# Results for single layers: effective electron mass, band gap and mean nearest-neighbour distance

Each of the 7 single layers in the table was calculated with r2SCAN+SOC in the unnamed code, and the columns give the resulting effective electron mass, band gap and mean nearest-neighbour distance.

```
crystal    electron mass (mₑ)  band gap (eV)  mean nearest-neighbour distance (Å)
Sn2BiPCl2               0.138           0.54                               2.4518
Sn2SbPCl2               0.137           1.04                               2.4367
Sn2AsPCl2               0.125           1.86                               2.4055
Sn2PNCl2                0.192           0.96                               2.2284
PbF4                    0.991           3.52                               2.0345
GeF4                    0.714           5.69                               1.7684
SiF4                    0.616           8.34                               1.6575
```

Crystals with a larger mean nearest-neighbour distance mostly have a smaller band gap, though not without exception. Against this tendency, Sn2SbPCl2 combines a larger mean nearest-neighbour distance than Sn2PNCl2 (2.4367 Å against 2.2284 Å) with a band gap that is larger (1.04 eV against 0.96 eV). The largest band gap in the table belongs to SiF4 (8.34 eV), the smallest to Sn2BiPCl2 (0.54 eV). Averaged over the 4 crystals that contain chlorine, the band gap is 1.10 eV, compared with 5.85 eV for the rest.